Table of band gap and electron affinity for single layers that contain phosphorus

This section reports the band gap and electron affinity of 10 single layers that contain phosphorus. The values were calculated with VASP, using HSE06. The crystal structures used here had previously been relaxed with PBEsol.

```
crystal,band gap (eV),electron affinity (eV)
PbP,1.13,4.49
CrPS4,2.16,4.43
CoPS4,2.17,4.36
BP,1.35,4.05
GeP,2.38,3.62
SiP,2.53,3.60
Al4P3N,2.15,3.58
Si3As2P,2.20,3.55
Al4PN3,2.61,2.81
AlP,3.23,2.62
```

The electron affinities range from 2.62 eV for AlP to 4.49 eV for PbP. The band gaps roughly run against the electron affinities, with the smaller band gaps found mostly among the crystals of larger electron affinity. This does not hold for CrPS4 compared with BP. With a larger electron affinity, 4.43 eV versus 4.05 eV, CrPS4 nonetheless has a larger band gap, 2.16 eV versus 1.35 eV. Similarly, the results for CoPS4 and Al4P3N do not fit the tendency. With 4.36 eV and 3.58 eV, respectively, the electron affinity is larger for CoPS4, but the band gap of CoPS4, 2.17 eV, is larger than that of Al4P3N, 2.15 eV. The electron affinity hardly distinguishes PbP from CrPS4, at 4.49 eV and 4.43 eV, whereas their band gaps differ markedly, 1.13 eV against 2.16 eV. Separating the 3 crystals that contain aluminium from the others gives mean electron affinities of 3.00 eV and 4.01 eV, respectively.